## Net spin moment per atom and degree of spin polarisation near the Fermi level for a set of crystals of space group P3m1

Listed: net spin moment per atom and degree of spin polarisation near the Fermi level of 6 crystals of space group P3m1, computed with LDA in GPAW 26.7.0. A separate r2SCAN relaxation preceded these calculations.

| crystal | net moment per atom (μB) | degree of spin polarisation (%) |
|---|---|---|
| FeNiPt2 | 1.0 | 36.9 |
| CoNiPt2 | 0.8 | 65.6 |
| NiPt2Rh | 0.5 | 22.0 |
| CoPtMo2 | 0.2 | 6.0 |
| CoRuMo2 | 0.2 | 8.9 |
| CoNi2Ir3Si3 | 0.1 | 9.0 |

Of all entries, FeNiPt2 has the largest net spin moment per atom (1.0 μB) and CoNi2Ir3Si3 the smallest (0.1 μB). A larger net spin moment per atom mostly goes with a higher degree of spin polarisation near the Fermi level here. Against this trend, the degree of spin polarisation near the Fermi level of CoPtMo2 (6.0 %) is lower than that of CoNi2Ir3Si3 (9.0 %), even though the net spin moment per atom of CoPtMo2 (0.2 μB) is larger than that of CoNi2Ir3Si3 (0.1 μB).